## Table of minimum direct gap, density and lattice parameter a for crystals with the fluorite structure

The table below lists the minimum direct gap, density and lattice parameter a of 9 crystals with the fluorite structure, which I calculated with rSCAN in GPAW. I derived the mean atomic mass from the chemical formula, not from the calculations.

```
crystal  mean atomic mass (u)  minimum direct gap (eV)  density (g/cm³)   a (Å)
PbF2                       82                      5.0             7.97  5.8906
HfO2                       70                      4.3            10.85  5.0507
BaCl2                      69                      6.0             3.49  7.3484
BaF2                       58                      7.4             4.89  6.1994
SnO2                       50                      2.4             7.76  5.0524
SrF2                       42                      7.7             4.33  5.7776
ZrO2                       41                      4.3             6.27  5.0717
SrH2                       30                      3.2             3.00  5.8340
TiO2                       27                      2.2             4.81  4.7940
```

I obtain the largest lattice parameter a for BaCl2, with 7.3484 Å, and the smallest for TiO2, with 4.7940 Å. The lattice parameter a and the minimum direct gap mostly rise together in this table: a larger lattice parameter a usually goes with a larger minimum direct gap.

The tendency does not hold for PbF2 and SrF2. The lattice parameter a of PbF2 is larger (5.8906 Å, against 5.7776 Å for SrF2). Its minimum direct gap is smaller (5.0 eV, against 7.7 eV). Separating the 4 crystals that contain oxygen from the rest gives mean lattice parameters a of 4.9922 Å and 6.2100 Å, respectively.